Table of defect formation energy and density of states near the Fermi level for point defects in crystals that contain titanium

Using Quantum ESPRESSO and PBEsol, we obtained the defect formation energy and density of states near the Fermi level of 11 point defects in crystals that contain titanium, listed in the table that follows.

```
crystal,crystal structure,defect,defect formation energy (eV),DOS within 0.4 eV of the Fermi level (states/eV per atom)
Ti3Au,Pm-3n,"Au vacancy, cell of 31 atoms",4.50,1.179
LiTi2O4,spinel,"O interstitial, cell of 29 atoms",-0.45,0.227
TiGa,P4/mmm,"Ti-on-Ga antisite, cell of 32 atoms",2.26,0.826
Ti3Co3SiGe2,P-6,"Ge vacancy (next to 6 Co and 3 Ti), cell of 26 atoms",2.82,0.800
TiVCN,R3m,"H interstitial, cell of 29 atoms",1.51,0.417
ZrHfTi2N4,Pmm2,"Zr vacancy, cell of 31 atoms",3.99,0.308
TiSi,Cmmm,"Si vacancy, +0.8% biaxial strain in the (010) plane, cell of 31 atoms",2.25,0.665
Ti,fcc,"N interstitial, cell of 28 atoms",-4.29,1.484
TiTa3Nb2C3,Cm,"Ta vacancy (site 3 of 3), cell of 26 atoms",5.18,0.529
Ti2NbMoN4,P3m1,"Nb-on-Ti antisite (site 1 of 2), cell of 32 atoms",0.65,0.499
ZrHf2TiN4,P2/m,"Hf vacancy (site 2 of 2), cell of 31 atoms",2.54,0.327
```

The density of states near the Fermi level is highest for the N interstitial in Ti (1.484 states/eV per atom) and lowest for the O interstitial in LiTi2O4 (0.227 states/eV per atom). Knowing the density of states near the Fermi level of a crystal in this set says little about its defect formation energy. Averaged over the 4 crystals that contain nitrogen, the density of states near the Fermi level is 0.388 states/eV per atom. For the remaining crystals it is 0.816 states/eV per atom. The energies below are for neutral defects, where atoms are exchanged with the pure elements.